Calculated ionisation energy, electron affinity and minimum direct gap of films that contain gallium

This section reports the ionisation energy, electron affinity and minimum direct gap of 10 films that contain gallium. The values were calculated with GPAW, using LDA. Prior to these calculations, the structures had been relaxed using PBEsol.

| crystal | crystal structure | film | ionisation energy (eV) | electron affinity (eV) | minimum direct gap (eV) |
|---|---|---|---|---|---|
| GaInSb2(11-20) | P3m1 | 8.9 Å | 4.98 | 4.08 | 1.042 |
| Ga2HgSe2(010) | C2/m | 9.3 Å | 5.10 | 4.38 | 0.714 |
| Ga2SbAs(11-20) | R3m | 4.2 Å | 5.23 | 4.06 | 1.436 |
| Ga3AsP2(010) | Cm | 11.7 Å | 5.35 | 4.41 | 1.494 |
| AlGaPN(11-20) | P3m1 | 3.5 Å | 5.84 | 3.37 | 2.470 |
| AgGaS2(110) | I-42d | 16.0 Å | 6.08 | 4.74 | 1.341 |
| ZnGa2S3O(101) | – | 9 Å, O at the surface | 6.77 | 4.54 | 2.230 |
| Ga2O3(100) | C2/m | 6.0 Å | 7.41 | 5.24 | 2.186 |
| AlGaO3(100) | C2/m | 5.9 Å | 7.60 | 4.54 | 3.080 |
| GaHO2(010) | Pnma | 4.5 Å | 8.59 | 5.94 | 2.656 |

A broad positive relation between ionisation energy and minimum direct gap is observed: a higher ionisation energy mostly goes with a larger minimum direct gap. Compare AgGaS2(110) and Ga3AsP2(010): the ionisation energy is higher for AgGaS2(110) (6.08 eV against 5.35 eV), whereas the minimum direct gap of AgGaS2(110) is smaller (1.341 eV against 1.494 eV). This does not follow the tendency. The 4 crystals that contain oxygen have a mean minimum direct gap of 2.538 eV, against 1.416 eV for the rest. The minimum direct gaps range from 0.714 eV for Ga2HgSe2(010) to 3.080 eV for AlGaO3(100).